We report the Poisson's ratio, elastic constant C11, Debye temperature and lattice parameter c of 12 crystals with the hcp structure. The values were obtained from PET-OMAD-S calculations in UPET.

\begin{tabular}{lrrrr}
\hline
crystal & Poisson's ratio & C11 (GPa) & elastic Debye temperature (K) & c (Å) \\
\hline
Sr & 0.276 & 20.05 & 132 & 6.854 \\
Na & 0.347 & 11.84 & 163 & 6.063 \\
Y & 0.252 & 64.48 & 224 & 5.582 \\
Lu & 0.260 & 88.35 & 175 & 5.447 \\
Zr & 0.352 & 122.01 & 245 & 5.111 \\
Hf & 0.294 & 154.16 & 217 & 4.987 \\
Li & 0.344 & 18.71 & 345 & 4.970 \\
Ag & 0.341 & 173.90 & 255 & 4.720 \\
Al & 0.384 & 119.73 & 355 & 4.713 \\
Pd & 0.417 & 254.23 & 232 & 4.559 \\
Rh & 0.306 & 513.69 & 454 & 4.338 \\
Os & 0.243 & 709.75 & 445 & 4.306 \\
\hline
\end{tabular}

Os shows the highest elastic constant C11, 709.75 GPa. At the other end, Na has the lowest elastic constant C11, 11.84 GPa. The elastic constant C11 mostly decreases as the lattice parameter c increases, so a larger lattice parameter c usually means a lower elastic constant C11. The tendency does not hold for Lu and Li. Although Lu has a larger lattice parameter c, 5.447 Å compared with 4.970 Å, its elastic constant C11 of 88.35 GPa is higher than the 18.71 GPa of Li.